The density and density of states near the Fermi level of crystals that contain nitrogen from calculation

For each of 10 crystals that contain nitrogen, we calculated the density and density of states near the Fermi level with r2SCAN, using the unnamed plane-wave code, and the results are collected in the table below.

```
crystal   structure  density (g/cm³)  DOS within 0.2 eV of the Fermi level (states/eV per atom)
Sc6Al2CN      Fm-3m              3.3                                                      0.308
V3N          P6_322              6.1                                                      1.101
GaInBN3        I4mm              6.4                                                      0.114
Zr3N         P6_322              6.5                                                      0.525
Nb2V2CN3       P4mm              7.1                                                      0.708
HfTi3N4       P-6m2              7.8                                                      0.331
ZrWN         P4/nmm             11.1                                                      0.889
Ta2NbVN4       Pmm2             11.3                                                      0.059
PaN       NiAs type             13.3                                                      0.949
Hf3N2          R-3m             13.5                                                      0.254
```

If you compare the density with the density of states near the Fermi level crystal by crystal, no clear trend appears. The density ranges from 3.3 g/cm³ for Sc6Al2CN up to 13.5 g/cm³ for Hf3N2.